Computed minimum direct gap and lattice parameter a in a set of crystals with the cubic perovskite structure

The table below lists minimum direct gap and lattice parameter a for 6 crystals with the cubic perovskite structure, calculated with RPBE in GPAW. Mean atomic masses follow from the formulas alone and are not part of the computed results.

```
crystal  minimum direct gap (eV)  mean atomic mass (u)  a (Å)
MgTiO3                       2.3                 24.03   3.87
CaTiO3                       2.4                 27.19   3.92
TiGeO3                       2.2                 33.70   3.91
SrTiO3                       2.2                 36.70   3.98
BaTiO3                       1.9                 46.64   4.06
RbCdF3                       4.3                 50.97   4.57
```

Among these crystals the minimum direct gap is largest for RbCdF3 (4.3 eV) and smallest for BaTiO3 (1.9 eV). In this table the lattice parameter a and the minimum direct gap show no clear relation. For the series MgTiO3 2.3 eV, CaTiO3 2.4 eV, SrTiO3 2.2 eV, BaTiO3 1.9 eV, with one element changing down a group, the minimum direct gap is not monotonic.